The table below lists the density of states near the Fermi level and work function of 13 films with (0001) faces, all calculated with PBEsol in Quantum ESPRESSO. The structures used here had been relaxed beforehand with a different method, PBE.

```
crystal,crystal structure,film,DOS within 0.2 eV of the Fermi level (states/eV per atom),work function (eV)
Pd(0001),hcp,18.5 Å,2.433,5.44
Pt2Rh(0001),–,"14 Å, Pt at the surface",2.039,5.71
AuPtRh(0001),–,"14 Å, Au at the surface",1.597,5.34
Ru(0001),hcp,8.6 Å,1.251,5.15
Cs(0001),hcp,13.2 Å,1.236,2.13
FeCo2(0001),P-3m1,18.5 Å,1.191,5.10
Al3Fe2(0001),–,"12 Å, Fe at the surface",1.139,4.87
Ti2O3(0001),R-3c,9.3 Å,1.044,3.18
Co(0001),hcp,18.1 Å,0.876,5.09
Ga3Ni2(0001),P-3m1,9.9 Å,0.376,4.42
Ag(0001),R-3m,14.6 Å,0.305,4.55
Ag2Au(0001),CdI2 type,21.7 Å,0.300,4.69
Sn3H(0001),–,"12 Å, H-capped, H at the surface",0.030,4.52
```

There is a general tendency for the density of states near the Fermi level to be higher in crystals whose work function is larger. Exceptions exist. For Ag2Au(0001), the work function is 4.69 eV and the density of states near the Fermi level 0.300 states/eV per atom, for Cs(0001) they are 2.13 eV and 1.236 states/eV per atom, so the work function of Ag2Au(0001) is larger while its density of states near the Fermi level is lower. A further exception is Ag(0001) compared with Ti2O3(0001). Its work function is larger, 4.55 eV against 3.18 eV, but its density of states near the Fermi level of 0.305 states/eV per atom is lower than the 1.044 states/eV per atom of Ti2O3(0001). The table spans work function values from 2.13 eV for Cs(0001) up to 5.71 eV for Pt2Rh(0001).